### Calculated band gap and volume per atom of crystals of space group Fm-3m

The table below lists the band gap and volume per atom I have calculated so far for 10 crystals of space group Fm-3m, using PBE in VASP.

```
crystal    band gap (eV)  volume per atom (Å³)
BaCaTi2O6           1.77                 12.46
Cs2TeI6             1.42                 49.04
CsTlBr3             0.41                 41.71
Cs3AlF6             6.26                 20.86
Cu6PdPt             0.00                 12.92
Li3Ag               0.00                 16.74
Li3Pt               0.00                 13.96
Ta8Si7C             0.00                 16.50
K2AgSbCl6           1.31                 30.55
Ba2TaAlO6           3.53                 13.07
```

I find the largest volume per atom for Cs2TeI6, at 49.04 Å³, and the smallest volume per atom for BaCaTi2O6, at 12.46 Å³. I see no clear relation between volume per atom and band gap in this table. Averaged over the 3 crystals that contain caesium, the volume per atom is 37.20 Å³. For the rest it is 16.60 Å³. The volume per atom of Cu6PdPt, 12.92 Å³, is close to that of Ba2TaAlO6, 13.07 Å³. The band gap is not, since I get 0.00 eV and 3.53 eV.